# Minimum direct gap, electron affinity and surface energy for a set of films with (110) faces that contain carbon

For 8 films with (110) faces that contain carbon, minimum direct gap, electron affinity and surface energy were computed at the PBE level using VASP and are summarized in the table.

```
crystal	crystal structure	film	minimum direct gap (eV)	electron affinity (eV)	surface energy (J/m²)
NaC(110)	I4_1/acd	7.2 Å	3.389	1.550	0.440
SrCO3(110)	Pnma	11.2 Å	3.483	2.117	0.523
MgCO3(110)	Pnma	9.4 Å	3.819	2.744	0.592
TiC(110)	zinc blende	10.0 Å	0.497	3.353	1.879
YIrC2(110)	Amm2	8.5 Å	0.338	3.375	1.216
Si3GeC2(110)	C222_1	13.7 Å	0.745	4.080	1.214
LaB5C(110)	P4mm	5.9 Å	0.543	4.418	2.035
SiSnC2(110)	I-42d	8.4 Å	0.335	4.691	2.298
```

The largest minimum direct gap is found for MgCO3(110), the smallest minimum direct gap for SiSnC2(110). Crystals with a larger minimum direct gap tend to have a lower surface energy. For MgCO3(110) and NaC(110) the trend does not hold: MgCO3(110) has the larger minimum direct gap (3.819 eV, 3.389 eV for NaC(110)), and its surface energy of 0.592 J/m² is higher than the 0.440 J/m² of NaC(110). A second exception is LaB5C(110) against YIrC2(110): the minimum direct gap of LaB5C(110) is larger (0.543 eV against 0.338 eV), yet its surface energy is higher (2.035 J/m² against 1.216 J/m²).